For 13 point defects in crystals that contain cadmium we calculated the maximum atomic spin moment and maximum gap near the Fermi level with HSE06 in VASP, and the table collects those values. One thing to keep in mind: the structures were relaxed beforehand with a different method, r2SCAN.

```
crystal     crystal structure                                      defect  max. spin moment of an atom (μB)  max. gap near the Fermi level (eV)
Zn4CdTeSe4                R3m  Se vacancy (site 1 of 4), cell of 29 atoms                              0.00                               0.493
CdSiP2                  I-42d                  Sn-doped, cell of 32 atoms                              0.00                               0.720
CdSbS2Br                 C2/m                                    16.7% Se                              0.12                               2.146
CdHgS2                    R3m                Cd vacancy, cell of 27 atoms                              0.12                               0.965
In2CdO4                spinel                                      25% Mg                              0.13                               2.264
CdCu2SiTe4              I-42m                  Br-doped, cell of 32 atoms                              0.22                               0.754
CdS                  wurtzite                  Au-doped, cell of 36 atoms                              0.27                               1.153
BeCd3SeS3                 R3m                  As-doped, cell of 32 atoms                              0.28                               1.453
Cd3Se2S                    Cm  Cd vacancy (site 4 of 6), cell of 35 atoms                              0.30                               1.330
Mg2CdSe3                   Cc                   P-doped, cell of 36 atoms                              0.31                               1.488
CdBr2                       –           Au-doped, sheet, cell of 36 atoms                              0.40                               2.010
CdO                  wurtzite                Cd vacancy, cell of 35 atoms                              0.45                               0.535
Cd2HgSeS2                P3m1                  Mn-doped, cell of 24 atoms                              4.47                               0.950
```

If you try to match maximum atomic spin moment against maximum gap near the Fermi level, nothing systematic comes out here.